### Calculated bulk modulus and Drude plasma energy of crystals with the fluorite structure

The table lists the bulk modulus and Drude plasma energy of 11 crystals with the fluorite structure, calculated with PBEsol in the unnamed plane-wave code.

```
crystal  bulk modulus (GPa)  Drude plasma energy (eV)
MoH2                    226                     7.449
IrSn2                   129                     5.976
AgSn2                    67                     8.341
PtSn2                   106                     5.859
LuH2                     98                     5.134
NiSi2                   159                     5.504
CoSi2                   194                     6.470
LiGa2                    41                     9.363
ScH2                    103                     4.792
ZnIn2                    50                     8.633
LaH2                     67                     3.932
```

Sorting by the Drude plasma energy does not bring the bulk modulus into any recognizable order. MoH2 shows the highest bulk modulus, 226 GPa, while LiGa2 shows the lowest bulk modulus, 41 GPa.